The table below gives maximum gap near the Fermi level, change in volume per atom, substitution energy and distance to the site's neighbours for 15 chlorine-doped crystals, all calculated with r2SCAN using the unnamed plane-wave code.

| crystal | crystal structure | defect | max. gap near the Fermi level (eV) | change in volume (%) | substitution energy (eV) | mean distance to neighbours (Å) |
|---|---|---|---|---|---|---|
| Mg2Pb4Se3S3 | Cm | Cl-doped, cell of 24 atoms | 0.87 | 0.720 | 0.1 | 3.11 |
| Zn3Cd3TeSe5 | P3m1 | Cl-doped, cell of 36 atoms | 0.84 | 2.148 | 1.0 | 2.86 |
| Cd8Se3S5 | P3m1 | Cl-doped, cell of 48 atoms | 1.03 | 1.264 | 0.6 | 2.80 |
| ZnCd5Se2S4 | Cm | Cl-doped, cell of 24 atoms | 1.34 | 2.533 | 0.8 | 2.75 |
| Zn5Cd2Se2S5 | R3m | Cl-doped, cell of 42 atoms | 1.59 | 1.237 | 1.1 | 2.66 |
| GaP | zinc blende | Cl-doped, cell of 32 atoms | 1.48 | 1.450 | 2.4 | 2.65 |
| GeSnSeS3 | P1 | Cl-doped, cell of 36 atoms | 0.75 | 1.586 | 0.2 | 2.64 |
| MgCu2SiSe4 | Pmn2_1 | Cl-doped, cell of 32 atoms | 0.69 | 1.060 | 0.6 | 2.59 |
| Na2SO4 | Fddd | Cl-doped, cell of 28 atoms | 3.00 | 10.631 | 3.0 | 2.53 |
| TaNbO5 | Pm | Cl-doped, cell of 28 atoms | 2.38 | 0.925 | 3.5 | 2.43 |
| MgZnO2 | R-3m | Cl-doped, cell of 28 atoms | 3.05 | 7.590 | 5.5 | 2.42 |
| AlN | wurtzite | Cl-doped, cell of 72 atoms | 4.43 | 2.375 | 8.6 | 2.39 |
| GeNi2O4 | spinel | Cl-doped, cell of 56 atoms | 0.40 | 2.119 | 3.9 | 2.28 |
| CuPN2 | I-42d | Cl-doped, cell of 32 atoms | 0.98 | 5.889 | 4.9 | 2.17 |
| MnHO2 | P2_1/c | Cl-doped, cell of 32 atoms | 0.71 | 8.943 | 2.8 | 1.94 |

The largest distance to the site's neighbours in the table belongs to Cl-doped Mg2Pb4Se3S3 (3.11 Å), the smallest to Cl-doped MnHO2 (1.94 Å). Sorting by distance to the site's neighbours puts the crystals roughly, but not exactly, in order of falling substitution energy. One exception is Cl-doped Zn3Cd3TeSe5: its distance to the site's neighbours is larger than that of Cl-doped GeSnSeS3 (2.86 Å against 2.64 Å), yet its substitution energy is higher (1.0 eV against 0.2 eV). I also found Cl-doped MgZnO2 and Cl-doped MnHO2 going against it. With 2.42 Å against 1.94 Å, Cl-doped MgZnO2 has a larger distance to the site's neighbours than Cl-doped MnHO2, while its substitution energy of 5.5 eV is higher than that of Cl-doped MnHO2, which is 2.8 eV. With almost equal distances to the site's neighbours, 2.43 Å for Cl-doped TaNbO5 and 2.39 Å for Cl-doped AlN, the two still differ clearly in substitution energy: 3.5 eV against 8.6 eV. For the crystals that contain selenium, 7 in all, the distance to the site's neighbours averages 2.77 Å. For the remaining ones it averages 2.35 Å.